**A table of density and Drude plasma energy for crystals that contain hafnium**

Each row is one of 9 crystals that contain hafnium, and the columns give its density and Drude plasma energy as calculated with PBEsol using VASP 6.6.1.

| crystal | structure | density (g/cm³) | Drude plasma energy (eV) |
|---|---|---|---|
| HfRh3 | Cu3Au type | 13.8 | 6.121 |
| HfCo | CsCl type | 13.2 | 5.970 |
| HfNb2CN2 | I4/mmm | 10.2 | 8.387 |
| Zr2HfN3 | Immm | 9.6 | 8.155 |
| Zr2HfN3 | I4/mmm | 9.6 | 7.879 |
| Zr2HfC2N | P3m1 | 9.0 | 5.218 |
| HfNbSi | P3m1 | 9.0 | 4.441 |
| Zr2HfC3 | I4/mmm | 8.7 | 3.019 |
| HfTi2C2N | P-3m1 | 8.2 | 5.112 |

The highest Drude plasma energy in the table belongs to HfNb2CN2 (8.387 eV), the lowest to Zr2HfC3 (3.019 eV). As a rule, the higher the density, the higher the Drude plasma energy, though not without exceptions. One pair that goes against it is HfCo (density 13.2 g/cm³, Drude plasma energy 5.970 eV) and Zr2HfN3 (Immm) (density 9.6 g/cm³, Drude plasma energy 8.155 eV). HfCo has the higher density, yet its Drude plasma energy is lower.